## Table of minimum direct gap, electron affinity and ionisation energy for films that contain oxygen

Here we list minimum direct gap, electron affinity and ionisation energy for 9 films that contain oxygen. The calculations used WC and were run in GPAW. Before these calculations, all structures had been relaxed with r2SCAN.

```
crystal         crystal structure    film  minimum direct gap (eV)  electron affinity (eV)  ionisation energy (eV)
GeO2(0001)                 P3_221   7.6 Å                     2.91                     5.3                   8.199
SiO2(0001)                 P3_221   9.1 Å                     4.03                     4.2                   8.139
SiGeO4(010)                  Cmmm  12.3 Å                     2.46                     5.3                   7.791
HfO2(010)                  Pca2_1  15.0 Å                     3.73                     3.4                   7.086
CaWO4(101)                 I4_1/a  14.2 Å                     3.99                     2.1                   6.069
Al2SiGeO7(010)                 Cm   3.9 Å                     1.25                     4.4                   5.689
MgZnO2(010)                Pmc2_1  16.8 Å                     1.66                     3.4                   5.053
ZrTiO4(001)                  P2_1  15.3 Å                     2.53                     1.4                   3.947
RbO(100)                     Immm   8.3 Å                     1.00                     0.9                   1.925
```

Among these crystals, the minimum direct gap of SiO2(0001) is largest, at 4.03 eV. The minimum direct gap of RbO(100) is smallest, at 1.00 eV. As a rule of thumb, a higher ionisation energy comes with a larger minimum direct gap in this table. Some crystals do not follow it. One exception is GeO2(0001). It has a higher ionisation energy than CaWO4(101) (8.199 eV against 6.069 eV), but its minimum direct gap is smaller (2.91 eV against 3.99 eV).